Table of net spin moment per atom, mean nearest-neighbour distance, energy above the bulk and band gap for single layers

For 8 single layers, net spin moment per atom, mean nearest-neighbour distance, energy above the bulk and band gap were calculated with PBE+D3(BJ) in the unnamed code and are given in the table.

\begin{tabular}{lrrrr}
\hline
crystal & net moment per atom (μB) & mean nearest-neighbour distance (Å) & energy above the bulk (J/m²) & band gap (eV) \\
\hline
Ni2CuI6 & 0.388 & 2.70 & 0.30 & 0.000 \\
FeCoO4 & 0.500 & 1.87 & 0.28 & 0.000 \\
NaTiWO4 & 0.090 & 2.07 & 0.67 & 0.000 \\
CrBr2 & 1.333 & 2.53 & 0.25 & 0.456 \\
MnBi2Te4 & 0.714 & 2.97 & 0.44 & 0.615 \\
TiVTe4 & 0.220 & 2.72 & 0.63 & 0.000 \\
Cr2SiGeTe6 & 0.600 & 2.56 & 0.43 & 0.301 \\
VSnS4 & 0.128 & 2.41 & 0.45 & 0.000 \\
\hline
\end{tabular}

On the whole, a larger net spin moment per atom went with a lower energy above the bulk in this table. MnBi2Te4 and Ni2CuI6 did not fit the tendency. MnBi2Te4 had the larger net spin moment per atom, 0.714 μB against 0.388 μB, and still the higher energy above the bulk, 0.44 J/m² against 0.30 J/m². In energy above the bulk, the table spanned 0.25 J/m² (CrBr2) to 0.67 J/m² (NaTiWO4).